Using the unnamed code with PBEsol, we computed the transverse speed of sound, bulk modulus and formation energy of 10 crystals that contain phosphorus, and the table reports the results.

```
crystal     structure  transverse speed of sound (km/s)  bulk modulus (GPa)  formation energy (eV/atom)
Mn2FeP6C6       P-31m                               3.2                  99                        0.57
HgP4           P2_1/c                               2.0                  47                        0.03
Cd2As3P            C2                               2.0                  46                       −0.05
CdSnAsP            Cc                               2.2                  59                       −0.09
In3AsP2         I-4m2                               2.4                  63                       −0.20
GaP              R-3m                               3.6                  78                       −0.28
AlGaPN           Pmm2                               4.1                 122                       −0.50
Al5AsP4          Imm2                               4.1                  84                       −0.55
Ca3Ag3AsP2      P-62c                               2.9                  75                       −0.81
ThNi2P2        P4/nmm                               2.9                 178                       −1.12
```

In general, the bulk modulus is higher where the transverse speed of sound is higher, with some exceptions. An example that departs from the trend is Al5AsP4. Its transverse speed of sound of 4.1 km/s lies above the 2.9 km/s of ThNi2P2, yet its bulk modulus is lower: 84 GPa against 178 GPa.